I used VASP 6.6.1 with MS2 to calculate the band gaps of the 10 crystals of space group I4/m in this table. I did not relax the structures with the method used for these numbers. They were relaxed with PBEsol first. Unlike the other columns, the mean atomic mass follows directly from the formula.

| crystal | mean atomic mass (u) | band gap (eV) |
|---|---|---|
| Hf4CrN5 | 83.6 | 0.000 |
| La2AlBiO6 | 61.0 | 1.798 |
| La2AlRuO6 | 50.2 | 0.000 |
| La2AlFeO6 | 45.7 | 0.000 |
| La2ScAlO6 | 44.6 | 3.733 |
| Sc4InN5 | 36.5 | 1.284 |
| Sc4GaN5 | 32.0 | 0.894 |
| Li4WO4 | 30.6 | 0.000 |
| Sc4AlN5 | 27.7 | 0.577 |
| Li4NbO4 | 20.5 | 0.000 |

I find a steady increase in band gap when one element moves down its group: Sc4AlN5 0.577 eV, Sc4GaN5 0.894 eV, Sc4InN5 1.284 eV. The mean atomic mass and the band gap do not appear to be related in any clear way here. Taking only the 4 crystals that contain scandium, I get a mean band gap of 1.622 eV, against 0.300 eV for all other entries.